Listed below are the Poisson's ratio, longitudinal speed of sound and formation energy of 13 crystals that contain nickel. None of the values is taken from experiment: each was calculated with MACE-MPA-0, with MACE used for the runs.

```
crystal,structure,Poisson's ratio,longitudinal speed of sound (km/s),formation energy (eV/atom)
AlFeNiRu,F-43m,0.337,6.1,-0.305
Fe7Ni2,P-31m,0.394,4.6,0.068
TiNi3Si3Ge,Pm,0.345,5.9,-0.373
CoNiSiGe,Pmc2_1,0.318,5.9,-0.400
Co2NiPtSi4,Pm,0.301,6.1,-0.569
Al2CoNi,P2_1,0.275,6.7,-0.545
Ti5NiSiPbB,Pm,0.283,5.8,-0.429
NiCuAuSn,Pmn2_1,0.393,3.7,-0.062
Ni3AuSn2,P-3m1,0.393,4.0,-0.126
Ni2Ru2Si3Ge,Pm,0.271,6.1,-0.489
InNi2Cu,P4/mmm,0.311,4.9,-0.056
Ni2CuSn,Pmm2,0.345,4.7,-0.116
NiAg11Sn3Sb,Pm,0.383,3.1,0.010
```

The Poisson's ratio ranges from 0.271 for Ni2Ru2Si3Ge to 0.394 for Fe7Ni2. Crystals with a higher Poisson's ratio are generally found to have a lower longitudinal speed of sound, although the trend is not followed in every case. The trend does not hold for AlFeNiRu and Ti5NiSiPbB: although AlFeNiRu has the higher Poisson's ratio of the two (0.337 against 0.283), its longitudinal speed of sound of 6.1 km/s is higher than the 5.8 km/s of Ti5NiSiPbB.